Calculated electron–phonon coupling constant and elastic constant C44 for crystals of space group P4/nmm that contain germanium

This table holds electron–phonon coupling constant and elastic constant C44 for 9 crystals of space group P4/nmm that contain germanium, each obtained from PBEsol calculations run in the unnamed code.

| crystal | electron–phonon coupling λ | C44 (GPa) |
|---|---|---|
| VSiGe | 0.23 | 178.41 |
| RuSiGe | 0.31 | 60.20 |
| ZrNiGe2 | 0.32 | 100.13 |
| ZrCoGe2 | 0.34 | 105.20 |
| NaZnGe | 0.43 | 22.55 |
| ZrTiGe | 0.48 | 53.38 |
| TaRuGe | 0.56 | 48.69 |
| ZrPtGe2 | 0.57 | 87.15 |
| NiIrGe | 0.77 | 10.34 |

NiIrGe has the largest electron–phonon coupling constant in the table, 0.77, and VSiGe the smallest, 0.23. The elastic constant C44 and the electron–phonon coupling constant tend to move in opposite directions across the table. Counterexample: ZrPtGe2, elastic constant C44 87.15 GPa, electron–phonon coupling constant 0.57, against NaZnGe, elastic constant C44 22.55 GPa, electron–phonon coupling constant 0.43. The elastic constant C44 is higher for ZrPtGe2, the electron–phonon coupling constant larger.